For 8 crystals of space group R3m that contain silicon, the volume per atom and density given below were computed with the unnamed plane-wave code at the PBE level.

```
crystal,volume per atom (Å³),density (g/cm³)
KSi2,26.61,1.98
Si4Cl,20.33,2.41
SiB2,10.69,2.57
Si2Ge,20.31,3.51
TiMoSi6,14.91,4.35
SiGe3,22.88,4.46
Co8Si15,13.27,4.86
TlSi2,24.52,5.88
```

The present results reveal no clear association between volume per atom and density. For a crystal, the density follows from dividing the mean atomic mass by the volume per atom. A factor of 1.6605 converts the result from u per Å³ to g/cm³. Of all entries, KSi2 shows the largest volume per atom, 26.61 Å³, whereas the volume per atom of SiB2, 10.69 Å³, is the smallest.